# Bulk modulus and Debye temperature of crystals of space group Fm-3m that contain molybdenum

This table reports calculated bulk modulus and Debye temperature for 8 crystals of space group Fm-3m that contain molybdenum. The calculations used MACE-MPA-0 in MACE.

<table>
<tr><th>crystal</th><th>bulk modulus (GPa)</th><th>elastic Debye temperature (K)</th></tr>
<tr><td>CrMo3</td><td>302.60</td><td>457.47</td></tr>
<tr><td>RuMo3</td><td>272.78</td><td>275.70</td></tr>
<tr><td>Cr3Mo</td><td>258.07</td><td>525.57</td></tr>
<tr><td>Cd2MoSiO6</td><td>196.42</td><td>408.91</td></tr>
<tr><td>MgMoPb2O6</td><td>131.66</td><td>378.71</td></tr>
<tr><td>Cs2NaMoF6</td><td>37.94</td><td>266.87</td></tr>
<tr><td>Cs2TlMoF6</td><td>25.59</td><td>152.12</td></tr>
<tr><td>Cs2MoCl6</td><td>5.66</td><td>107.14</td></tr>
</table>

CrMo3 has the highest bulk modulus in the table (302.60 GPa), and Cs2MoCl6 the lowest bulk modulus (5.66 GPa). The data show a tendency for the bulk modulus to be higher in crystals whose Debye temperature is higher. Comparing Cd2MoSiO6 with RuMo3 gives a counterexample. The Debye temperature of Cd2MoSiO6 (408.91 K) exceeds that of RuMo3 (275.70 K), while the bulk modulus of Cd2MoSiO6 (196.42 GPa) is lower than that of RuMo3 (272.78 GPa). Averaged over the 3 crystals that contain caesium, the bulk modulus is 23.06 GPa. For the remaining crystals, the mean is 232.31 GPa.